I calculated the band gaps of 9 crystals that contain mercury with LDA, using Quantum ESPRESSO, and collected the results in the following table. All crystals had first been relaxed with r2SCAN+D3(BJ), and these structures were then used for the calculations. The mean atomic mass was not calculated in the runs. It was worked out from the chemical formula.

| crystal | mean atomic mass (u) | band gap (eV) |
|---|---|---|
| HgI (I4/mmm) | 163.7 | 1.3 |
| HgBr (I4/mmm) | 140.2 | 1.7 |
| HgPbS2 (P3m1) | 118.0 | 0.0 |
| HgPbS2 (R3m) | 118.0 | 0.3 |
| HgO (Pnma) | 108.3 | 1.0 |
| Hg2TeO3 (Pma2) | 96.1 | 1.9 |
| Hg2SO4 (P2/c) | 71.0 | 1.9 |
| HgH4C3I2N (P-1) | 46.2 | 2.0 |
| HgH4C3NCl2 (P-1) | 29.6 | 2.4 |

The band gap ranged from 0.0 eV for HgPbS2 (P3m1) to 2.4 eV for HgH4C3NCl2. When the crystals were compared, those with a larger band gap mostly had a lower mean atomic mass. The trend was broken by HgI and HgPbS2 (P3m1): although the band gap of HgI (1.3 eV) was larger than that of HgPbS2 (P3m1) (0.0 eV), its mean atomic mass (163.7 u) was higher than that of HgPbS2 (P3m1) (118.0 u). The mean band gap was 0.7 eV for the 3 crystals that contain sulfur and 1.7 eV for the remaining ones.